For 6 crystals of space group Cmmm that contain gallium we calculated the volume per atom, Fermi velocity, formation energy and density with PBE, using GPAW 26.7.0. The results are collected in the table below.

| crystal | volume per atom (Å³) | mean Fermi velocity (×10⁵ m/s) | formation energy (eV/atom) | density (g/cm³) |
|---|---|---|---|---|
| Sc2AlGa | 19.2 | 3.212 | -0.51 | 4.0 |
| TaGa | 16.8 | 5.505 | -0.12 | 12.4 |
| V3Ga | 14.0 | 2.724 | -0.08 | 6.6 |
| Ti2AlGa | 16.0 | 3.224 | -0.43 | 5.0 |
| Hf2AlGa | 18.7 | 4.455 | -0.36 | 10.0 |
| Ta2AlGa | 16.8 | 5.540 | -0.16 | 11.3 |

Broadly speaking, the formation energy follows the density: where one is higher, the other is usually higher. Ta2AlGa and V3Ga depart from this pattern: with 11.3 g/cm³ against 6.6 g/cm³, Ta2AlGa has the higher density, yet its formation energy of -0.16 eV/atom is lower than the -0.08 eV/atom found for V3Ga. V3Ga shows the highest formation energy (-0.08 eV/atom) and Sc2AlGa the lowest (-0.51 eV/atom).